### Computed density and lattice parameter b of crystals of space group Pm

Gathered in the table are 15 crystals of space group Pm, together with their density and lattice parameter b as calculated with UPET using PET-OMAD-S.

```
crystal        density (g/cm³)  b (Å)
TaWMo6                  12.489   4.45
In4Sb2AsP                5.494   4.40
Cd4TeSeS2                5.382   4.27
AlGaIn2As4               5.119   4.13
GaIn3As2P2               5.128   4.13
Al4SbAs2P                3.607   4.05
Al3GaSbAs2P              3.988   4.04
AlGaIn2P4                4.120   4.00
Al2Ga6Sb2AsP5            4.384   3.97
Al3GaAs3P                3.797   3.97
Si11Ge5                  3.359   3.87
Si9GeC2                  2.977   3.55
AlGaIn2N4                6.026   3.33
Al6AsN5                  3.522   3.17
Si8GeC7                  3.476   3.12
```

On the whole, the density and the lattice parameter b rise together: where the density is higher, the lattice parameter b is usually larger too. One pair that goes against it is AlGaIn2N4 and Al4SbAs2P. Although AlGaIn2N4 has the higher density, 6.026 g/cm³ compared with 3.607 g/cm³, its lattice parameter b of 3.33 Å is smaller than the 4.05 Å of Al4SbAs2P. At one end of the range of lattice parameters b stands TaWMo6 with 4.45 Å, at the other Si8GeC7 with 3.12 Å. Averaged over the 3 crystals that contain germanium, the lattice parameter b is 3.51 Å, while the other crystals average 3.99 Å.